Listed below are 8 crystals of two elements with their elastic constant C44, Young's modulus and elastic constant C11. All values were computed with MACE-MPA-0 using MACE 0.3.16.

```
crystal           C44 (GPa)  Young's modulus (GPa)  C11 (GPa)
Ge3Pb (P-6m2)          11.2                   46.3      79.68
SrC2 (I4/mmm)           1.8                   51.7     102.21
TiAg (CsCl type)       67.0                   74.6     108.81
ScAl (CsCl type)       84.7                  134.4     122.42
SiGe (I-4m2)           57.9                  114.3     148.53
GdS (rock salt)        30.2                  115.8     190.54
BN (rock salt)        622.6                  519.8     346.47
Ta3Mo5 (Im-3m)         63.7                  249.8     494.65
```

A higher elastic constant C11 generally goes with a higher Young's modulus. An exception is SiGe. With a higher elastic constant C11 than ScAl (148.53 GPa and 122.42 GPa), it has the lower Young's modulus (114.3 GPa and 134.4 GPa). At the two ends of the range in Young's modulus stand BN, with 519.8 GPa, and Ge3Pb, with 46.3 GPa.